# Calculated distance to the site's neighbours and change in volume per atom for point defects in crystals that contain iridium

For 12 point defects in crystals that contain iridium, the distance to the site's neighbours and change in volume per atom were calculated with MACE-MPA-0, using MACE, and are listed in the table.

```
crystal	crystal structure	defect	mean distance to neighbours (Å)	change in volume (%)
NiIrSi2	Pmm2	16.7% Sn	2.651	7.6
TiIrO4	Cmmm	Cl-doped, cell of 24 atoms	2.398	3.1
AlIr	CsCl type	Cd-doped, cell of 32 atoms	2.703	1.5
Pt2Ir2Si3Ge	Pm	16.7% As	2.663	1.5
Al2CuIr	Cmme	Cd-doped, +1.2% biaxial strain in the (010) plane, cell of 32 atoms	2.773	1.3
Li2IrReO6	R-3	12.5% Zn	1.963	0.9
AlInIr6	P4/mmm	Au-doped, cell of 32 atoms	2.862	0.6
PdIrGe	P4/nmm	Zn-doped, cell of 24 atoms	2.506	0.3
Al3Ir	P6_3/mmc	1.85% Ga	2.765	0.1
IrRu3O8	Pmmm	6.25% N	1.952	-0.1
Mn3Al3Ir2	P-6m2	16.7% Zn	2.672	-0.2
Pd2Ir	CdI2 type	Co-doped, cell of 27 atoms	2.729	-0.6
```

There is no clear connection between the distance to the site's neighbours and the change in volume per atom of these crystals. A similar distance to the site's neighbours does not mean a similar change in volume per atom. For NiIrSi2 with 16.7% Sn and Pt2Ir2Si3Ge with 16.7% As, the distance to the site's neighbours is 2.651 Å and 2.663 Å, while the change in volume per atom is 7.6 % and 1.5 %. The change in volume per atom is largest for NiIrSi2 with 16.7% Sn and smallest for Co-doped Pd2Ir, with values of 7.6 % and -0.6 %.